**Calculated gap between filled and empty levels, maximum shift of a host atom and outward shift of the neighbours of tellurium vacancies**

With GPAW, the gap between filled and empty levels, maximum shift of a host atom and outward shift of the neighbours were computed at the PBE level for 12 tellurium vacancies, which are collected in the following table.

```
crystal      crystal structure                                                                 defect  gap between filled and empty levels (eV)  max. shift of a host atom (Å)  mean outward shift of neighbours (Å)
Rb2TeCl6                 Fm-3m                                           Te vacancy, cell of 35 atoms                                      0.18                           1.13                                  0.41
Ge2Sb2Te5                   Cm                             Te vacancy (site 4 of 5), cell of 35 atoms                                      0.00                           0.21                                  0.15
Bi3SbTe3Se3                  –                     Te vacancy (next to 3 Bi), sheet, cell of 19 atoms                                      0.17                           0.14                                 −0.06
Bi3SbTe6                     –                      Te vacancy (site 5 of 6), sheet, cell of 19 atoms                                      0.41                           0.21                                 −0.07
GeBi2Te2Se2                  –                      Te vacancy (6-fold site), sheet, cell of 27 atoms                                      0.20                           0.33                                 −0.08
InBi2SbTe6                   –      Te vacancy (next to 4 Bi, 1 In and 1 Sb), sheet, cell of 19 atoms                                      0.00                           0.37                                 −0.08
Bi2Te3                       –                      Te vacancy (3-fold site), sheet, cell of 34 atoms                                      0.52                           0.14                                 −0.08
ZnCd2Te3                  P3m1                            Te vacancy (next to 4 Cd), cell of 23 atoms                                      0.90                           1.25                                 −0.10
Bi2TeSe2                     –                                    Te vacancy, sheet, cell of 34 atoms                                      0.43                           0.15                                 −0.10
Ge2TeS                      Pm  Te vacancy, +0.8% biaxial strain in the (001) plane, cell of 31 atoms                                      0.42                           0.57                                 −0.10
Zn2TeS                   P-4m2                                           Te vacancy, cell of 31 atoms                                      1.27                           0.80                                 −0.12
Ga7Te10                    R32                             Te vacancy (site 5 of 5), cell of 33 atoms                                      0.75                           0.87                                 −0.13
```

The 4 crystals that contain antimony have a mean gap between filled and empty levels of 0.14 eV, the remaining ones a mean of 0.58 eV. A tendency is seen for the gap between filled and empty levels to be smaller where the outward shift of the neighbours is larger. An exception to this tendency is the Te vacancy in Rb2TeCl6: its outward shift of the neighbours is larger than that of the Te vacancy in InBi2SbTe6 (0.41 Å against −0.08 Å), yet its gap between filled and empty levels is larger (0.18 eV against 0.00 eV).